In this example we computed the density of states near the Fermi level and substitution energy of 10 point defects in crystals that contain selenium. Every calculation used rVV10 and was run in VASP.

```
crystal     crystal structure                                                               defect  DOS within 0.4 eV of the Fermi level (states/eV per atom)  substitution energy (eV)
TaMnTe2Se2              P-6m2                                           Mg-doped, cell of 24 atoms                                                      0.640                     -0.04
TaNbPdSe6                  Cm                                            P-doped, cell of 45 atoms                                                      0.256                      1.07
NbWSe4                  P-6m2                                           Fe-doped, cell of 24 atoms                                                      0.539                      1.61
PdSe2                    Pa-3                                           Br-doped, cell of 24 atoms                                                      0.592                     -0.04
TaMo4Se10                  P1                                            W-doped, cell of 30 atoms                                                      0.373                      0.41
HgSnTeSe                   Pm  Ga-doped, −1.6% biaxial strain in the (100) plane, cell of 32 atoms                                                      0.361                     -0.52
PtSnSe4                 P-3m1                                           Cr-doped, cell of 24 atoms                                                      0.296                      0.24
NbSnSeS3                   Cm                                            N-doped, cell of 36 atoms                                                      0.245                      1.41
Hf5Te3Se7                P3m1                                           Sn-doped, cell of 45 atoms                                                      0.242                      2.85
VSe2                CdI2 type                                           Br-doped, cell of 27 atoms                                                      0.695                     -0.76
```

When we sorted the crystals by density of states near the Fermi level, the substitution energy mostly went the other way: where the density of states near the Fermi level was higher, the substitution energy was usually lower. The trend breaks for Fe-doped NbWSe4 and Cr-doped PtSnSe4. Although the density of states near the Fermi level of Fe-doped NbWSe4 is higher (0.539 states/eV per atom, compared with 0.296 states/eV per atom for Cr-doped PtSnSe4), the substitution energy of Fe-doped NbWSe4 is higher (1.61 eV, compared with 0.24 eV). The highest substitution energy in the table belonged to Sn-doped Hf5Te3Se7, with 2.85 eV, and the lowest to Br-doped VSe2, with -0.76 eV.

Each defect was neutral, and each defect energy was taken relative to the pure elements with which atoms were exchanged.